### Crystals of space group Amm2: shear modulus and mean nearest-neighbour distance

Below are shear modulus and mean nearest-neighbour distance of 7 crystals of space group Amm2. All values were calculated with PBEsol in VASP 6.6.1.

| crystal | shear modulus (GPa) | mean nearest-neighbour distance (Å) |
|---|---|---|
| K2PtI3Br | 5.6 | 2.78 |
| Mg2Cd2SeS3 | 16.9 | 2.48 |
| La2AlSi | 23.4 | 2.86 |
| Ga4As3P | 45.5 | 2.40 |
| TiNbAl4 | 87.2 | 2.70 |
| Ba2HfTiO6 | 95.3 | 2.13 |
| Ta2NbN3 | 247.9 | 2.21 |

La2AlSi has the largest mean nearest-neighbour distance at 2.86 Å. Ba2HfTiO6 has the smallest mean nearest-neighbour distance at 2.13 Å. Crystals with a higher shear modulus mostly have a smaller mean nearest-neighbour distance, with some exceptions. La2AlSi and K2PtI3Br go against this: La2AlSi has the higher shear modulus (23.4 GPa against 5.6 GPa) but the larger mean nearest-neighbour distance (2.86 Å against 2.78 Å).

Calculations like these say nothing on whether all the crystals can be made. Some of them exist only on paper.